A table of lattice parameter a, Debye temperature, bulk modulus and Young's modulus for crystals of space group P-43m that contain sulfur

The table lists the lattice parameter a, Debye temperature, bulk modulus and Young's modulus of 17 crystals of space group P-43m that contain sulfur, which I calculated with PET-OMat-S in UPET.

\begin{tabular}{lrrrr}
\hline
crystal & a (Å) & elastic Debye temperature (K) & bulk modulus (GPa) & Young's modulus (GPa) \\
\hline
Hg4TeS3 & 6.17 & 154.4 & 43.7 & 39.7 \\
Rb4MoS4 & 6.77 & 157.3 & 12.9 & 18.3 \\
Cd4Te3S & 6.45 & 162.3 & 37.9 & 35.2 \\
Hg4SeS3 & 6.07 & 170.7 & 47.5 & 46.7 \\
Cd4TeS3 & 6.11 & 194.2 & 47.2 & 41.6 \\
Li3NbS4 & 6.09 & 204.3 & 11.4 & 15.9 \\
Li3VS4 & 5.96 & 208.6 & 11.8 & 14.2 \\
Cd4SeS3 & 6.00 & 211.9 & 50.4 & 46.7 \\
MgCd3S4 & 5.88 & 243.8 & 53.8 & 49.5 \\
ZnCd3S4 & 5.81 & 250.8 & 56.8 & 57.0 \\
Mg4Se3S & 5.92 & 264.2 & 46.7 & 43.1 \\
Na3CaYS4 & 6.28 & 282.0 & 38.3 & 37.9 \\
Mg3CdS4 & 5.76 & 304.4 & 53.6 & 50.4 \\
Zn3CdS4 & 5.57 & 314.8 & 64.3 & 76.0 \\
Zn4SeS3 & 5.52 & 329.8 & 65.6 & 83.5 \\
Zn3BeS4 & 5.30 & 406.9 & 74.1 & 100.2 \\
Be4SeS3 & 4.95 & 616.4 & 88.0 & 150.8 \\
\hline
\end{tabular}

- The lattice parameter a ranges from 4.95 Å for Be4SeS3 to 6.77 Å for Rb4MoS4.
- Crystals with a higher Debye temperature mostly have a smaller lattice parameter a.
- This does not hold for Na3CaYS4 and Li3VS4. With 282.0 K against 208.6 K, Na3CaYS4 has the higher Debye temperature, yet its lattice parameter a is larger: 6.28 Å against 5.96 Å.
- Averaged over the 4 crystals that contain zinc, the lattice parameter a is 5.55 Å, against 6.03 Å for the rest.
- I see a steady rise in the lattice parameter a along Zn4SeS3 5.52 Å, Cd4SeS3 6.00 Å, Hg4SeS3 6.07 Å, a series in which one element moves down its group.